# Worked example: minimum optical phonon frequency, effective electron mass and effective hole mass of crystals of space group R3m

We begin with a table of 10 crystals of space group R3m, giving the minimum optical phonon frequency, effective electron mass and effective hole mass of each as calculated with PBEsol in the program Quantum ESPRESSO.

| crystal | min. optical phonon at Γ (cm⁻¹) | electron mass (mₑ) | hole mass (mₑ) |
|---|---|---|---|
| Al2SbP | 70 | 0.158 | 0.225 |
| MgPbSeS | 73 | 0.267 | 0.287 |
| Al4AsP3 | 67 | 0.318 | 0.331 |
| NbCu3Te3Se | 62 | 0.962 | 0.353 |
| B5As2P3 | 106 | 0.304 | 0.261 |
| MgAlGaO4 | 129 | 0.307 | 1.024 |
| ScGaO3 | 102 | 0.282 | 0.660 |
| InBN2 | 164 | 0.169 | 0.333 |
| YInS2 | 45 | 0.394 | 0.294 |
| MgTiO3 | −103 | 0.435 | 1.461 |

- Of all the crystals listed, InBN2 has the highest minimum optical phonon frequency (164 cm⁻¹) and MgTiO3 the lowest (−103 cm⁻¹).
- The effective electron mass and the minimum optical phonon frequency broadly move in opposite directions: the crystals with a larger effective electron mass are, for the most part, those with a lower minimum optical phonon frequency.
- This does not hold for every pair. Although the effective electron mass of MgAlGaO4 (0.307 mₑ) is larger than that of Al2SbP (0.158 mₑ), the minimum optical phonon frequency of MgAlGaO4 is higher: 129 cm⁻¹ against 70 cm⁻¹.

In the table, a negative phonon frequency stands for an imaginary one. An imaginary frequency tells us that the structure is not stable in this form.